# Elastic constant C11 and elastic constant C13 computed for crystals that contain silicon

Quantum ESPRESSO was used to calculate the elastic constant C11 and elastic constant C13 of 7 crystals that contain silicon with LDA, and the results were entered in the table. The mean atomic mass was not a calculated result. It followed directly from the chemical formula.

```
crystal             C11 (GPa)  C13 (GPa)  mean atomic mass (u)
Cu2HgSiS4 (I-42m)         123         80                 60.50
TiSi4C5 (R3m)             443         83                 22.03
SiO2 (rutile)             451        194                 20.03
TiSiC2 (P3m1)             355        115                 24.99
Cu2HgSiSe4 (I-42m)        102         66                 83.96
SiGe (P3m1)               171         36                 50.36
ZrSiO4 (I4_1/amd)         438        157                 30.55
```

The highest elastic constant C11 was calculated for SiO2, at 451 GPa, and the lowest elastic constant C11 for Cu2HgSiSe4, at 102 GPa. The table showed a tendency for crystals of higher mean atomic mass to have a lower elastic constant C11. An exception was ZrSiO4: its mean atomic mass of 30.55 u was higher than the 24.99 u of TiSiC2, yet its elastic constant C11, 438 GPa, was higher than that of TiSiC2, 355 GPa.